The table below lists the volume per atom, formation energy and density of 9 crystals of space group C2/m, as calculated with MACE-MPA-0+D3(BJ) in MACE.

\begin{tabular}{lrrr}
\hline
crystal & volume per atom (Å³) & formation energy (eV/atom) & density (g/cm³) \\
\hline
Sc2O3 & 12.095 & -3.7060 & 3.787 \\
Hf2Zn2GeO8 & 12.261 & -2.5095 & 7.171 \\
TiGe3O8 & 9.762 & -2.2024 & 5.581 \\
Sc2S3 & 20.538 & -2.0097 & 3.009 \\
Sc2Se3 & 23.358 & -1.7145 & 4.647 \\
ZrHfSn2S8 & 22.890 & -1.0669 & 4.616 \\
W2TeSe3 & 21.826 & -0.4607 & 9.284 \\
Ga2Se2S3 & 22.674 & -0.4387 & 4.118 \\
Ge3As2P & 22.219 & -0.0245 & 4.966 \\
\hline
\end{tabular}

Of the crystals in the table, Ge3As2P had the highest formation energy, at -0.0245 eV/atom, and Sc2O3 the lowest, at -3.7060 eV/atom. The formation energy and the volume per atom generally rose together: a higher formation energy mostly went with a larger volume per atom. This tendency did not hold for Ge3As2P and Sc2Se3. Although Ge3As2P had the higher formation energy (-0.0245 eV/atom against -1.7145 eV/atom), its volume per atom of 22.219 Å³ was smaller than the 23.358 Å³ of Sc2Se3. The formation energy increased steadily along the series Sc2O3 -3.7060 eV/atom, Sc2S3 -2.0097 eV/atom, Sc2Se3 -1.7145 eV/atom, in which a single element was replaced by the one below it in the same group.